Volume per atom, bulk modulus, shear modulus and density of crystals of space group P3m1

For 16 crystals of space group P3m1, we calculated the volume per atom, bulk modulus, shear modulus and density. The calculations used EAM and were carried out in LAMMPS.

| crystal | volume per atom (Å³) | bulk modulus (GPa) | shear modulus (GPa) | density (g/cm³) |
|---|---|---|---|---|
| TiTaCo | 15.552 | 143.06 | 30 | 10.24 |
| Al7Co2Ni2Cu4 | 15.115 | 99.78 | 23 | 4.97 |
| CoCuAg | 13.693 | 133.58 | 39 | 9.31 |
| CoNi3Cu8Ag4 | 13.319 | 121.09 | 30 | 9.15 |
| Co3NiCu8Ag4 | 13.290 | 126.71 | 32 | 9.18 |
| Fe8W3Mo | 12.872 | 241.02 | 98 | 11.76 |
| Fe2Co5Pt3 | 12.544 | 190.09 | 55 | 13.13 |
| Fe2Co5Pd3 | 12.504 | 169.59 | 54 | 9.64 |
| FeCo3Pt2 | 12.497 | 198.07 | 53 | 13.79 |
| Co5Ni2Pt3 | 12.451 | 188.98 | 58 | 13.30 |
| CoNi2Pd | 12.167 | 152.06 | 56 | 9.65 |
| Fe2Co2NiPd | 11.989 | 153.27 | 52 | 9.11 |
| Fe3Ni2Pt | 11.481 | 192.20 | 64 | 11.57 |
| Fe2Co5Cu3 | 11.420 | 153.47 | 53 | 8.68 |
| Co7Cu3 | 11.329 | 158.96 | 63 | 8.84 |
| Fe2Co5Ni3 | 11.121 | 166.56 | 60 | 8.70 |

The shear modulus and the bulk modulus mostly move together. A higher shear modulus usually comes with a higher bulk modulus. Compare Co7Cu3 with FeCo3Pt2. The shear modulus is 63 GPa for Co7Cu3 and 53 GPa for FeCo3Pt2. The bulk modulus is 158.96 GPa for Co7Cu3 and 198.07 GPa for FeCo3Pt2. So Co7Cu3 has the higher shear modulus but the lower bulk modulus. Fe2Co5Ni3 and Fe2Co5Pt3 also go against the trend. Fe2Co5Ni3 has the higher shear modulus, at 60 GPa against 55 GPa. Yet its bulk modulus of 166.56 GPa is lower than the 190.09 GPa of Fe2Co5Pt3. The 3 crystals that contain silver have a mean shear modulus of 34 GPa. The others average 55 GPa.